For 7 crystals of two elements, we calculate the density and volume per atom with mBEEF, running the calculations in GPAW 26.7.0, and collect the results in the table below. The formula alone fixes the mean atomic mass, so this column is not a computed result.

```
crystal	structure	density (g/cm³)	mean atomic mass (u)	volume per atom (Å³)
MoTe2	P6_3/mmc	6.8	117.05	28.68
CdS	wurtzite	4.7	72.23	25.75
ZrS2	CdI2 type	3.4	51.78	25.21
HfS2	CdI2 type	5.8	80.87	23.16
MoSe2	P6_3/mmc	6.1	84.63	22.89
CuO	P4_2/mmc	6.0	39.77	11.09
SiC	wurtzite	3.2	20.05	10.33
```

The density ranges from 3.2 g/cm³ for SiC up to 6.8 g/cm³ for MoTe2. Where the density is higher, the mean atomic mass tends to be higher too.

Compare CuO with CdS. The density is higher for CuO, 6.0 g/cm³ against 4.7 g/cm³, and still the mean atomic mass of CuO is lower: 39.77 u against 72.23 u. The heavier atoms of CdS would by themselves raise its density, but they take up more room: 25.75 Å³ per atom against 11.09 Å³ in CuO. Since density is mean atomic mass over volume per atom, the larger volume makes CdS the less dense of the two.